Table 1 lists the maximum shift of a host atom, outward shift of the neighbours and density of states near the Fermi level of 7 point defects in crystals that contain titanium, calculated at the GFN1-xTB level with tblite.

| crystal | crystal structure | defect | max. shift of a host atom (Å) | mean outward shift of neighbours (Å) | DOS within 0.4 eV of the Fermi level (states/eV per atom) |
|---|---|---|---|---|---|
| Ti3AlO6 | R3 | Ti vacancy (site 3 of 3), cell of 39 atoms | 0.31 | 0.171 | 0.17 |
| TiWMo2Se8 | P-6m2 | Mo vacancy, cell of 35 atoms | 0.12 | 0.007 | 0.56 |
| Ti3SeS5 | – | S vacancy (site 2 of 5), sheet, cell of 26 atoms | 0.39 | 0.366 | 0.60 |
| TiMoSe2S2 | P-6m2 | S-on-Mo antisite, cell of 24 atoms | 0.55 | -0.013 | 0.74 |
| TiO | P-62m | Ti vacancy (3-fold site), cell of 35 atoms | 0.07 | 0.067 | 1.25 |
| Ti2O | CdI2 type | O vacancy, cell of 26 atoms | 0.09 | -0.082 | 2.53 |
| Ti2SeS | Imm2 | S vacancy, cell of 31 atoms | 0.57 | -0.189 | 2.83 |

Crystals with a larger outward shift of the neighbours tend to have a lower density of states near the Fermi level. For the S vacancy in Ti3SeS5 and the Ti vacancy in Ti3AlO6, the trend does not hold: the outward shift of the neighbours is 0.366 Å for the S vacancy in Ti3SeS5 and 0.171 Å for the Ti vacancy in Ti3AlO6, whereas the density of states near the Fermi level is 0.60 states/eV per atom and 0.17 states/eV per atom, respectively, so the density of states near the Fermi level of the S vacancy in Ti3SeS5 is higher. The S vacancy in Ti2SeS shows the highest density of states near the Fermi level in the set, 2.83 states/eV per atom, and the Ti vacancy in Ti3AlO6 the lowest, 0.17 states/eV per atom.